**Table of density and volume per atom for crystals that contain yttrium**

The density and volume per atom of 7 crystals that contain yttrium were calculated with PET-MAD-S 1.6. The program was UPET 0.3.1. The results are in the table. The mean atomic mass does not come from the calculations. It is found from the formula alone.

| crystal | structure | density (g/cm³) | volume per atom (Å³) | mean atomic mass (u) |
|---|---|---|---|---|
| YAl3B2N6 | Cm | 3.6 | 10.6 | 23.0 |
| Y2Al3BN6 | Cm | 4.0 | 12.2 | 29.5 |
| Y3AlO6 | R3 | 5.1 | 12.7 | 39.0 |
| LuYSi2O7 | C2 | 5.1 | 12.8 | 39.3 |
| Sr2YTaF12 | C222 | 5.0 | 14.1 | 42.1 |
| Y2C | R-3m | 4.5 | 23.5 | 63.3 |
| LiY6Sc | P-6m2 | 4.0 | 30.5 | 73.2 |

Here the mean atomic mass and the volume per atom give the same order, without exception. Take the 3 crystals that contain aluminium. Their volume per atom is 11.8 Å³ on average. The remaining crystals average 20.2 Å³.